### On the densities of states near the Fermi level of crystals of space group Pm

For 15 crystals of space group Pm, the densities of states near the Fermi level were calculated with r2SCAN, using Quantum ESPRESSO. The results are collected in the following table. Before these calculations, the structures had been relaxed with a different method, PBEsol. Unlike the other columns, the mean atomic mass was not calculated but taken from the chemical formula.

```
crystal     mean atomic mass (u)  DOS within 0.2 eV of the Fermi level (states/eV per atom)
Co2NiPtSi4                 60.50                                                       0.22
CoNiPt2Si4                 77.52                                                       0.24
NiPd2RuSi4                 60.62                                                       0.24
ZrHfTi2Si4                 59.72                                                       0.25
ZrTi3Si4                   43.40                                                       0.27
ZrNi2PtSi4                 64.50                                                       0.35
FeCoNi2B4                  34.43                                                       0.40
TaW2Mo3                   139.41                                                       0.41
HfTi2TaSi4                 70.94                                                       0.42
Ti3NiSi4                   39.33                                                       0.44
Hf3NiSi4                   88.31                                                       0.44
CoNi2PtB4                  51.83                                                       0.47
FeNiBP                     39.08                                                       0.51
ZrTaW2Si4                  94.02                                                       0.58
ZrTiW2Si4                  77.39                                                       0.60
```

Among the crystals of the table, ZrTiW2Si4 had the highest density of states near the Fermi level, at 0.60 states/eV per atom, and Co2NiPtSi4 the lowest, at 0.22 states/eV per atom. In this table, knowing the density of states near the Fermi level of a crystal said little about its mean atomic mass.